### How films that contain lithium differ in surface energy and mean nearest-neighbour distance

None of the values below were measured. The surface energy and mean nearest-neighbour distance of these 8 films that contain lithium were calculated with PET-MAD-S 1.6 in UPET.

| crystal | crystal structure | film | surface energy (J/m²) | mean nearest-neighbour distance (Å) |
|---|---|---|---|---|
| LiBC5(010) | Amm2 | 15.3 Å | 3.60 | 1.5220 |
| NaLiAsPN4(100) | I-4 | 9.9 Å | 1.87 | 1.7811 |
| Li2PtF6(001) | P4_2/mnm | 18.3 Å | 0.42 | 1.9454 |
| LiZnN(110) | half-Heusler | 8.7 Å | 1.16 | 2.0584 |
| LiAg(10-10) | NiAs type | 5.1 Å | 0.74 | 2.7244 |
| Li2MgTl(110) | Heusler | 4.7 Å | 0.58 | 2.9380 |
| Li2Sn5(100) | P4/mbm | 15.3 Å | 0.48 | 2.9912 |
| Na2LiTe3(100) | Cmcm | 21.1 Å | 0.35 | 3.0349 |

LiBC5(010) tops the list for surface energy with 3.60 J/m², while Na2LiTe3(100) comes last with 0.35 J/m². Where the mean nearest-neighbour distance is larger, the surface energy is mostly lower. The tendency has exceptions, among them LiAg(10-10) and Li2PtF6(001). Although the mean nearest-neighbour distance of LiAg(10-10) is larger, at 2.7244 Å against 1.9454 Å, its surface energy is higher: 0.74 J/m² against 0.42 J/m².